## Crystals of space group Cm that contain sulfur: Young's modulus, volume per atom and maximum zone-centre phonon frequency without LO shift

The table holds Young's modulus, volume per atom and maximum zone-centre phonon frequency without LO shift for 15 crystals of space group Cm that contain sulfur. The values come from PET-MAD-S 1.6+D3(BJ) calculations run in UPET 0.3.1.

```
crystal      Young's modulus (GPa)  volume per atom (Å³)  max. phonon at Γ, no LO shift (cm⁻¹)
WMoTe2S2                      91.5                  21.3                                390.21
ZnCu2SiSeS3                   85.1                  18.3                                477.21
Zn3TeSeS                      75.7                  23.0                                304.89
W2SnSe2S4                     75.4                  20.6                                411.93
Zn6Te5S                       66.1                  26.4                                289.88
PtSn3Se2S6                    61.4                  22.5                                350.00
TiPtSe2S2                     59.8                  20.4                                399.80
TiPt2Se4S2                    56.2                  20.8                                350.02
ZrHf2Se4S2                    52.9                  24.4                                297.42
CaCu2SiSeS3                   46.9                  19.8                                517.27
Ge2Sn2Se7S                    46.2                  24.1                                319.36
AlIn7S8                       44.9                  25.7                                401.05
Cd2SbPS6                      42.8                  23.1                                527.03
In3Se2S                       40.8                  28.3                                299.32
In3SbSe4S2                    30.4                  25.3                                304.05
```

- Crystals with a higher maximum zone-centre phonon frequency without LO shift mostly have a smaller volume per atom.
- AlIn7S8 and Zn3TeSeS do not fit. The maximum zone-centre phonon frequency without LO shift is higher for AlIn7S8 (401.05 cm⁻¹ against 304.89 cm⁻¹), while the volume per atom of AlIn7S8 is larger (25.7 Å³ against 23.0 Å³).
- Cd2SbPS6 has a higher maximum zone-centre phonon frequency without LO shift than TiPtSe2S2 (527.03 cm⁻¹ against 399.80 cm⁻¹), yet a larger volume per atom (23.1 Å³ against 20.4 Å³). This pair is a further exception.
- The largest volume per atom in the table belongs to In3Se2S (28.3 Å³), the smallest to ZnCu2SiSeS3 (18.3 Å³).

The list may include crystals that cannot be made. Such calculations do not decide this, and some entries exist only on paper.